For 9 crystals that contain copper we calculated the Debye temperature, Young's modulus, elastic constant C44 and elastic constant C13 with PET-OMat-S in UPET, and the results are in the table below.

| crystal | structure | elastic Debye temperature (K) | Young's modulus (GPa) | C44 (GPa) | C13 (GPa) |
|---|---|---|---|---|---|
| CoNiCu2 | I-4m2 | 404 | 176.03 | 97 | 146.6 |
| MgFeCuMo | P4mm | 370 | 132.70 | 91 | 96.5 |
| TiAlInCu | P4mm | 369 | 131.50 | 64 | 76.2 |
| NiCu2Ag | R-3m | 319 | 126.77 | 39 | 87.3 |
| Nb2CoCuSn2 | P3m1 | 319 | 141.18 | 70 | 94.0 |
| CuAgIr | P3m1 | 297 | 173.39 | 41 | 101.3 |
| In3Ni6CuAg2 | P-6m2 | 273 | 95.98 | 35 | 84.4 |
| NbCu3Se3S | R3m | 248 | 56.62 | 27 | 23.3 |
| CoCu2SiTe4 | I-42m | 198 | 47.54 | 24 | 41.1 |

There is a rough trend that the elastic constant C44 is higher where the Debye temperature is higher. TiAlInCu and Nb2CoCuSn2 do not follow this. The Debye temperature of TiAlInCu is higher (369 K versus 319 K), but its elastic constant C44 of 64 GPa is lower than the 70 GPa of Nb2CoCuSn2. The highest Debye temperature in the table belongs to CoNiCu2 (404 K), the lowest Debye temperature to CoCu2SiTe4 (198 K).